# Bulk modulus, minimum optical phonon frequency and shear modulus of crystals of space group C2/m

For 9 crystals of space group C2/m, the table gives the bulk modulus, minimum optical phonon frequency and shear modulus as calculated with EAM in LAMMPS. Unlike the other columns, the mean atomic mass is taken from the formula.

| crystal | bulk modulus (GPa) | min. optical phonon at Γ (cm⁻¹) | mean atomic mass (u) | shear modulus (GPa) |
|---|---|---|---|---|
| AgMo7 | 213.9 | 128.42 | 97.44 | 107.9 |
| Au4Pd | 172.1 | 61.21 | 178.86 | 31.8 |
| CoCu2Ag | 125.3 | 86.52 | 73.47 | 29.6 |
| FeNi4 | 204.3 | 193.32 | 58.12 | 102.0 |
| Ni5Au2 | 135.5 | 72.48 | 98.20 | 39.7 |
| Al5Cu | 95.1 | 119.54 | 33.08 | 36.1 |
| Ti2Mo5 | 200.7 | 133.82 | 82.21 | 96.3 |
| FeNi4Pd2 | 151.6 | 90.38 | 71.92 | 45.7 |
| Ni2Au | 130.2 | 54.05 | 104.79 | 36.6 |

Of all entries, FeNi4 has the highest minimum optical phonon frequency (193.32 cm⁻¹) and Ni2Au the lowest minimum optical phonon frequency (54.05 cm⁻¹). On the whole, the mean atomic mass is lower where the minimum optical phonon frequency is higher. Not all crystals follow this. AgMo7 has a higher minimum optical phonon frequency than CoCu2Ag (128.42 cm⁻¹ against 86.52 cm⁻¹) but a higher mean atomic mass (97.44 u against 73.47 u). The 3 crystals that contain gold have a mean minimum optical phonon frequency of 62.58 cm⁻¹, the others one of 125.33 cm⁻¹.